For 8 crystals that contain cobalt I calculated the formation energy, volume per atom and net spin moment per atom with PBE, running the calculations in VASP. The results are in the table that follows. The mean atomic mass is given by the formula and does not depend on the calculations.

\begin{tabular}{lrrrrr}
\hline
crystal & structure & formation energy (eV/atom) & mean atomic mass (u) & volume per atom (Å³) & net moment per atom (μB) \\
\hline
TaAlCo4 & F-43m & -0.25 & 74 & 12.1 & 0.1 \\
MgCoGe2N4 & Cm & 0.15 & 36 & 13.5 & 0.3 \\
Co3AuSi6 & R-3m & -0.38 & 54 & 13.7 & 0.0 \\
ScCo6Ge2Sn4 & P6/mmm & -0.24 & 78 & 15.1 & 0.0 \\
Mn2CoCuSn2 & P-6m2 & 0.07 & 78 & 15.5 & 1.2 \\
Zr3Co4Ge6 & I4/mmm & -0.52 & 73 & 15.7 & 0.0 \\
LaCoP & P2\_13 & -1.01 & 76 & 18.8 & 0.0 \\
La5CoSb3 & P6\_3/mcm & -0.87 & 124 & 30.1 & 0.0 \\
\hline
\end{tabular}

A larger net spin moment per atom usually goes with a higher formation energy here. Compare TaAlCo4 with ScCo6Ge2Sn4. Although TaAlCo4 has the larger net spin moment per atom, 0.1 μB against 0.0 μB, its formation energy of -0.25 eV/atom is lower than that of ScCo6Ge2Sn4, -0.24 eV/atom. The highest formation energy in the table belongs to MgCoGe2N4, at 0.15 eV/atom, and the lowest to LaCoP, at -1.01 eV/atom.